### Results for crystals of two elements: volume per atom, maximum zone-centre phonon frequency without LO shift, density and minimum optical phonon frequency

Each of the 9 crystals of two elements in the table has its volume per atom, maximum zone-centre phonon frequency without LO shift, density and minimum optical phonon frequency listed, as calculated with SevenNet-l3i5 in SevenNet 0.13.0.

| crystal | volume per atom (Å³) | max. phonon at Γ, no LO shift (cm⁻¹) | density (g/cm³) | min. optical phonon at Γ (cm⁻¹) |
|---|---|---|---|---|
| MgBi2 (P6/mmm) | 30.61 | 43 | 7.997 | -77.75 |
| ZnPt3 (Cu3Au type) | 15.24 | 167 | 17.719 | 93.83 |
| Pd4W (I4/m) | 15.18 | 192 | 13.331 | 116.90 |
| LiIn (Fd-3m) | 20.55 | 217 | 4.920 | 101.38 |
| NiMo (P4/mmm) | 13.17 | 256 | 9.752 | 137.47 |
| Co12W (Im-3) | 11.50 | 312 | 9.901 | 85.60 |
| TiSi2 (fluorite) | 17.58 | 314 | 3.276 | 264.62 |
| FeCo6 (Cmcm) | 11.45 | 374 | 8.482 | -46.87 |
| ThB12 (Fm-3m) | 8.44 | 903 | 5.476 | 157.42 |

In most pairs, the crystal with the larger volume per atom has the lower maximum zone-centre phonon frequency without LO shift. Compare LiIn with ZnPt3. With 20.55 Å³, LiIn has a larger volume per atom than ZnPt3 (15.24 Å³), and still its maximum zone-centre phonon frequency without LO shift of 217 cm⁻¹ is higher than that of ZnPt3, which is 167 cm⁻¹. The largest volume per atom in the table belongs to MgBi2, at 30.61 Å³. At the other end is ThB12, with 8.44 Å³. Negative values in the phonon table should be read as imaginary frequencies. If one appears, the structure as set up here is not stable.